All entries in the table come from MACE-MPA-0 calculations in MACE and give the substitution energy, change in volume per atom and distance to the site's neighbours of 11 cadmium-doped crystals.

| crystal | crystal structure | defect | substitution energy (eV) | change in volume (%) | mean distance to neighbours (Å) |
|---|---|---|---|---|---|
| AlGaCu2O4 | P-3m1 | Cd-doped, cell of 32 atoms | 3.614 | 3.7 | 2.196 |
| Sc2GaInO6 | R3 | Cd-doped, cell of 40 atoms | 1.962 | 0.7 | 2.349 |
| Na2BiSbO6 | R3 | Cd-doped, cell of 40 atoms | 0.831 | -0.3 | 2.427 |
| In2AsN | R3m | Cd-doped, cell of 28 atoms | 0.309 | 0.1 | 2.435 |
| AlCoCu | half-Heusler | Cd-doped, cell of 24 atoms | 1.213 | 2.6 | 2.501 |
| AlIn3As4 | P-43m | Cd-doped, cell of 32 atoms | 0.528 | 1.7 | 2.663 |
| GaInAs2 | R3m | Cd-doped, cell of 28 atoms | 0.164 | 1.5 | 2.687 |
| AlPt2 | Pnma | Cd-doped, cell of 24 atoms | 2.285 | 1.8 | 2.793 |
| AlGa3Sb4 | P-43m | Cd-doped, cell of 32 atoms | 0.354 | 1.3 | 2.825 |
| Au | hcp | Cd-doped, cell of 36 atoms | -0.517 | 0.3 | 2.954 |
| Li3TlTe3 | Pm-3m | Cd-doped, cell of 28 atoms | -0.306 | -1.6 | 2.958 |

Values of distance to the site's neighbours range from 2.196 Å for Cd-doped AlGaCu2O4 to 2.958 Å for Cd-doped Li3TlTe3. A higher substitution energy mostly goes with a smaller distance to the site's neighbours, though not in every case.

The trend does not hold for Cd-doped AlPt2 and Cd-doped In2AsN, among others: Cd-doped AlPt2 has the higher substitution energy of the two (2.285 eV against 0.309 eV) but a larger distance to the site's neighbours (2.793 Å against 2.435 Å). Grouping the crystals by whether they contain oxygen gives a mean distance to the site's neighbours of 2.324 Å for the 3 that do and 2.727 Å for the others.